## Calculated net spin moment per atom, ionisation energy and electron affinity for sheets that contain phosphorus

What follows is a table of 8 sheets that contain phosphorus. The net spin moment per atom, ionisation energy and electron affinity in it were calculated at the rev-vdW-DF2 level with VASP.

| crystal | form | net moment per atom (μB) | ionisation energy (eV) | electron affinity (eV) |
|---|---|---|---|---|
| NiPO3 | single layer | 0.4 | 7.486 | 6.6 |
| CrPS4 | single layer | 0.5 | 5.856 | 5.2 |
| MnSnP2S6 | 2 layers | 0.5 | 5.614 | 4.6 |
| CrAgP2Se6 | 2 layers | 0.3 | 5.430 | 4.7 |
| CrPSe4 | single layer | 0.5 | 5.381 | 5.3 |
| MnNiP2S6 | single layer | 0.7 | 5.373 | 5.3 |
| CoAs2PCl2 | 2 layers | 0.2 | 5.187 | 5.0 |
| MnGeP2Se6 | 2 layers | 0.5 | 5.162 | 4.6 |

The net spin moment per atom ranges from 0.2 μB for CoAs2PCl2 up to 0.7 μB for MnNiP2S6. Net spin moment per atom and electron affinity don't seem to be connected in any obvious way here.